For 11 crystals that contain tin, the density, volume per atom and band gap given below were calculated with PBE+D3(BJ) in GPAW 26.7.0. The mean atomic mass is not a calculated result but follows directly from the chemical formula.

```
crystal     structure  density (g/cm³)  mean atomic mass (u)  volume per atom (Å³)  band gap (eV)
Sn5Te4Se5S       P3m1            6.293                 102.1                  26.9          0.000
ZrTi2SnS8          Pm            3.835                  46.8                  20.3          0.000
MoSnSe2S2        P3m1            5.842                  72.8                  20.7          0.000
ZrSnTe         P4/nmm            7.927                 112.5                  23.6          0.000
NbSnTe2Se2       P2/m            6.576                 104.1                  26.3          0.000
Mo3SnSe2S6       P3m1            5.535                  63.1                  18.9          0.163
HfSn3S8         P-3m1            4.894                  65.9                  22.4          0.601
ZrSnS4           P3m1            4.206                  56.4                  22.3          0.890
MgSnO2             Pm            4.603                  43.8                  15.8          1.315
ZrSnO4          P-3m1            5.488                  45.7                  13.8          2.326
SnSiO4           P6_3            3.050                  35.1                  19.1          3.004
```

- Of the crystals listed, 3 contain oxygen. Their band gap averages 2.215 eV, that of the others 0.207 eV.
- The mean atomic mass broadly decreases as the band gap increases across the table.
- Compared with ZrTi2SnS8, HfSn3S8 has a larger band gap (0.601 eV against 0.000 eV) but a higher mean atomic mass (65.9 u against 46.8 u), contrary to the trend.